### Crystals that contain oxygen: minimum direct gap, effective hole mass and effective electron mass

This table contains calculated values of minimum direct gap, effective hole mass and effective electron mass for 9 crystals that contain oxygen. The calculations used GLLB-SC and were carried out in GPAW 26.7.0. The geometries are those obtained from an earlier relaxation with r2SCAN.

```
crystal        structure  minimum direct gap (eV)  hole mass (mₑ)  electron mass (mₑ)
SrCaHf2O6          I-42m                      7.3            1.19                 0.9
HfSi2GeO8           P3m1                      7.4            2.64                 0.7
Ba2SrSi6N2O12         P3                      8.4            2.23                 0.5
Rb3BrO             Pm-3m                      3.6            1.56                 0.4
HfPbO3              Amm2                      5.0            0.67                 0.4
CaZn3O4            I-42m                      3.5            1.49                 0.3
SiGe3O8             C2/m                      4.5            1.53                 0.3
Zn2SiSnO6             R3                      4.2            2.66                 0.3
SnO2              rutile                      3.1            1.68                 0.2
```

Of all entries, Ba2SrSi6N2O12 has the largest minimum direct gap, 8.4 eV, and SnO2 the smallest, 3.1 eV. Crystals with a larger effective electron mass mostly have a larger minimum direct gap as well.

The tendency does not hold for SrCaHf2O6 compared with Ba2SrSi6N2O12. Although the effective electron mass of SrCaHf2O6 is larger (0.9 mₑ against 0.5 mₑ), its minimum direct gap, 7.3 eV, is smaller than the 8.4 eV of Ba2SrSi6N2O12. Mean minimum direct gap: 6.6 eV for the 3 crystals that contain hafnium, 4.5 eV for the remaining crystals.